### Crystals that contain iron, degree of spin polarisation near the Fermi level and maximum atomic spin moment

For 12 crystals that contain iron I calculated the degree of spin polarisation near the Fermi level and maximum atomic spin moment with LDA, running the calculations in VASP. The table lists the results. The geometries were relaxed with PBE in a separate step before I ran these calculations.

| crystal | structure | degree of spin polarisation (%) | max. spin moment of an atom (μB) |
|---|---|---|---|
| FeRuBi2O6 | R3 | 16 | 3.5 |
| FeAuPd6 | P4/mmm | 28 | 3.2 |
| FeNi3 | Cu3Au type | 62 | 2.8 |
| Fe2CoPt | Immm | 67 | 2.7 |
| Fe3Co5 | Pmm2 | 69 | 2.6 |
| FeBC | P6_3mc | 21 | 2.2 |
| FePtB | Fmmm | 36 | 2.2 |
| Al2FeB6 | R-3m | 58 | 1.7 |
| FeCoNi2B2 | Fmm2 | 34 | 1.7 |
| FeNiB | Fmmm | 13 | 1.4 |
| Mn2FeSnC | P4/mmm | 42 | 1.1 |
| MnFeB | Fmmm | 35 | 0.9 |

- I find the highest degree of spin polarisation near the Fermi level for Fe3Co5 (69 %) and the lowest degree of spin polarisation near the Fermi level for FeNiB (13 %).
- The degree of spin polarisation near the Fermi level and the maximum atomic spin moment appear unrelated in this set of crystals.
- The 3 crystals that contain cobalt have a mean degree of spin polarisation near the Fermi level of 57 %, the others one of 35 %.